# Results for hydrogen vacancies: gap between filled and empty levels and outward shift of the neighbours

Listed here are the gap between filled and empty levels and outward shift of the neighbours of 9 hydrogen vacancies. Each value was computed with PBE in the unnamed plane-wave code.

```
crystal    crystal structure                                      defect  gap between filled and empty levels (eV)  mean outward shift of neighbours (Å)
InHO2                 Pmn2_1                 H vacancy, cell of 31 atoms                                      0.68                                -0.009
CuAsH2O4              Pna2_1   H vacancy (site 1 of 2), cell of 31 atoms                                      0.00                                 0.321
RbNaH2O2                  Pm   H vacancy (site 2 of 2), cell of 47 atoms                                      0.78                                 0.941
Sc2P3H3O9             P6_3/m                 H vacancy, cell of 33 atoms                                      1.52                                -0.010
Y2P3H6F3                P321                 H vacancy, cell of 41 atoms                                      0.78                                 0.141
Ba2CoH6O6             P2_1/c   H vacancy (site 1 of 3), cell of 29 atoms                                      0.21                                 0.303
KNaH2S2                   Pm   H vacancy (site 2 of 2), cell of 35 atoms                                      0.20                                -0.051
CaH2                    Pnma  H vacancy (11-fold site), cell of 47 atoms                                      0.86                                 0.010
LiHO                       –          H vacancy, sheet, cell of 23 atoms                                      0.87                                 0.158
```

The H vacancy in Sc2P3H3O9 has the largest gap between filled and empty levels in the table, 1.52 eV. The H vacancy in CuAsH2O4 has the smallest gap between filled and empty levels, 0.00 eV. The outward shift of the neighbours does not follow the gap between filled and empty levels in any clear way.